The following table gives the band gap, density and lattice parameter a of 7 crystals of space group R-3c. Every value in it was calculated with optB88-vdW in CP2K.

```
crystal	band gap (eV)	density (g/cm³)	a (Å)
TeSe3	0.00	5.85	7.1103
TeS3	0.00	4.22	6.7634
Lu2S3	2.42	6.29	6.7233
InF3	3.89	4.90	5.1976
CaCO3	5.16	2.67	5.0394
Al2O3	6.07	3.90	4.7965
MgCO3	5.13	2.92	4.6877
```

On the whole, crystals with a larger lattice parameter a have a smaller band gap, though the rule is not strict. I would point to CaCO3 and MgCO3 as a case that goes against this. Although CaCO3 has the larger lattice parameter a (5.0394 Å, compared with 4.6877 Å), its band gap (5.16 eV) is larger than that of MgCO3 (5.13 eV). The lattice parameter a ranges from 4.6877 Å for MgCO3 up to 7.1103 Å for TeSe3.